Computed volume per atom and maximum zone-centre phonon frequency without LO shift for a set of crystals that contain antimony

Listed below are 10 crystals that contain antimony together with their volume per atom and maximum zone-centre phonon frequency without LO shift. Each value comes from a calculation with PBEsol in VASP.

```
crystal,structure,volume per atom (Å³),"max. phonon at Γ, no LO shift (cm⁻¹)"
In2SbN,P3m1,23.51,457.4
Ga4SbP3,P-43m,22.05,335.5
SrBiSbO6,P312,15.28,627.1
Al2GaSb2As,Cm,26.98,340.2
Pb3Sb,Pm,29.48,77.2
Mg3Sb2,P-3m1,25.82,246.0
Al2GaSb2N,Cm,20.97,633.9
GaInSbAs,R3m,28.41,240.1
RbSbF6,R-3,16.49,633.0
InSb,rock salt,27.51,107.8
```

The maximum zone-centre phonon frequency without LO shift ranges from 77.2 cm⁻¹ for Pb3Sb to 633.9 cm⁻¹ for Al2GaSb2N. The volume per atom and the maximum zone-centre phonon frequency without LO shift mostly move in opposite directions. A crystal with a larger volume per atom usually has a lower maximum zone-centre phonon frequency without LO shift. Comparing Al2GaSb2N with SrBiSbO6 shows an exception. The volume per atom of Al2GaSb2N is larger (20.97 Å³ against 15.28 Å³), while its maximum zone-centre phonon frequency without LO shift is higher (633.9 cm⁻¹ against 627.1 cm⁻¹). Two crystals with nearly equal volume per atom are Al2GaSb2As (26.98 Å³) and InSb (27.51 Å³). Their maximum zone-centre phonon frequency without LO shift still differs clearly: 340.2 cm⁻¹ for Al2GaSb2As, 107.8 cm⁻¹ for InSb.